## Crystals of space group I-4 that contain selenium and their computed elastic constant C11, shear modulus, lattice parameter a and elastic constant C12

The table below covers 7 crystals of space group I-4 that contain selenium. For each one it gives the elastic constant C11, shear modulus, lattice parameter a and elastic constant C12 as I computed them with LDA in GPAW 26.7.0.

| crystal | C11 (GPa) | shear modulus (GPa) | a (Å) | C12 (GPa) |
|---|---|---|---|---|
| GaCu2BSe4 | 128.59 | 41 | 5.337 | 72.7 |
| ZnAl2Se4 | 69.25 | 28 | 5.447 | 34.3 |
| ZnGaInSe4 | 66.87 | 24 | 5.468 | 41.6 |
| BPSe4 | 65.76 | 21 | 5.517 | 0.9 |
| AlInCdSe4 | 54.32 | 20 | 5.627 | 31.3 |
| Al2CdSe4 | 59.22 | 22 | 5.648 | 27.2 |
| HgAl2Se4 | 58.60 | 22 | 5.654 | 27.1 |

The elastic constant C11 and the shear modulus follow each other fairly well: a higher elastic constant C11 mostly means a higher shear modulus, with some exceptions. I'd point to BPSe4 and HgAl2Se4 as one exception. The elastic constant C11 is 65.76 GPa for BPSe4 and 58.60 GPa for HgAl2Se4, while the shear modulus is 21 GPa for BPSe4 and 22 GPa for HgAl2Se4, so the shear modulus of BPSe4 is lower despite its higher elastic constant C11.